**Crystals that contain mercury: minimum optical phonon frequency and formation energy**

The table below lists 7 crystals that contain mercury with their minimum optical phonon frequency and formation energy, all calculated with PBE+D3(BJ) in VASP.

```
crystal  structure  min. optical phonon at Γ (cm⁻¹)  formation energy (eV/atom)
CdHgCl4      P-4m2                            10.19                       -0.87
MgHgS2        P3m1                            41.13                       -0.83
HgPbI4        R-3m                            14.04                       -0.72
ZnHgSe2       P3m1                            24.66                       -0.37
HgSnSe2         Cm                            36.07                       -0.25
ZnHgAsI       P3m1                            16.78                       -0.22
Hg2AsI         R3m                            17.51                       -0.12
```

I could not find a consistent link between the minimum optical phonon frequency and the formation energy in these data.